# Calculated lattice parameter a, minimum direct gap and formation energy of crystals of space group P3m1 that contain sulfur

What follows is a table of lattice parameter a, minimum direct gap and formation energy for 20 crystals of space group P3m1 that contain sulfur, computed with SIESTA 5.4.2 at the LDA level.

| crystal | a (Å) | minimum direct gap (eV) | formation energy (eV/atom) |
|---|---|---|---|
| MgZnS2 | 3.8756 | 2.57 | −1.19 |
| Zn6SeS5 | 3.8007 | 1.79 | −0.81 |
| Zn3CdS4 | 3.8098 | 1.75 | −0.90 |
| W3MoSeS7 | 3.1452 | 1.64 | −1.07 |
| LiAlS2 | 3.7347 | 1.54 | −1.29 |
| WMoSe2S2 | 3.2003 | 1.53 | −0.87 |
| Mg3TeSeS | 4.2294 | 1.47 | −1.17 |
| MgPbS2 | 4.0813 | 1.44 | −0.91 |
| Al4TeSe2S | 3.7584 | 1.34 | −0.65 |
| Hf2SeS3 | 3.5850 | 1.22 | −1.71 |
| WMoSe3S | 3.2357 | 1.13 | −0.73 |
| Mo4Se5S3 | 3.2145 | 1.06 | −0.91 |
| Mo2Te2SeS | 3.3514 | 1.05 | −0.53 |
| Zn2Cd4SeS5 | 3.9940 | 0.76 | −0.70 |
| Cd6Se5S | 4.2102 | 0.65 | −0.51 |
| LiInS2 | 3.9551 | 0.61 | −0.99 |
| AlGe2SbS5 | 3.7058 | 0.59 | −0.62 |
| TiSnS4 | 3.5112 | 0.41 | −1.03 |
| Zn3TeS2 | 3.9089 | 0.35 | −0.66 |
| Cd5Hg3SeS7 | 4.1296 | 0.18 | −0.55 |

Of all entries, Mg3TeSeS has the largest lattice parameter a, at 4.2294 Å, while W3MoSeS7 has the smallest lattice parameter a, at 3.1452 Å. In this table, the minimum direct gap and the lattice parameter a show no clear relation to each other. Splitting the table into the 5 crystals that contain molybdenum and all others gives mean lattice parameters a of 3.2294 Å and 3.8860 Å, respectively.